Calculations with SOGGA11 in VASP 6.6.1 yield the effective electron mass and formation energy of the 10 crystals of four elements in the table.

| crystal | structure | electron mass (mₑ) | formation energy (eV/atom) |
|---|---|---|---|
| Zn2GeSnAs4 | I-4 | 0.03 | -0.10 |
| Cd2SiSnP4 | I-4 | 0.18 | -0.15 |
| Mg2GeSnP4 | I-4 | 0.43 | -0.35 |
| Mg2AlAgS4 | Aem2 | 0.25 | -0.97 |
| CaAlBiO | P6_3mc | 0.18 | -1.41 |
| CaAlSbO | P6_3mc | 0.25 | -1.52 |
| CaAlAsO | P6_3mc | 0.30 | -1.77 |
| CaAlPO | P6_3mc | 0.34 | -1.84 |
| BaAlGaO4 | P6_3 | 0.48 | -2.29 |
| Ba2Al3GaO8 | P3 | 0.50 | -2.52 |

The formation energy and the effective electron mass tend to move in opposite directions across the table. An exception is Mg2GeSnP4: its formation energy is higher than that of CaAlSbO (-0.35 eV/atom against -1.52 eV/atom), yet its effective electron mass is larger (0.43 mₑ against 0.25 mₑ).

Of the crystals listed, Ba2Al3GaO8 has the largest effective electron mass, at 0.50 mₑ, and Zn2GeSnAs4 the smallest effective electron mass, at 0.03 mₑ. Along the series CaAlPO 0.34 mₑ, CaAlAsO 0.30 mₑ, CaAlSbO 0.25 mₑ, CaAlBiO 0.18 mₑ, in which one element moves down its group, the effective electron mass falls at every step.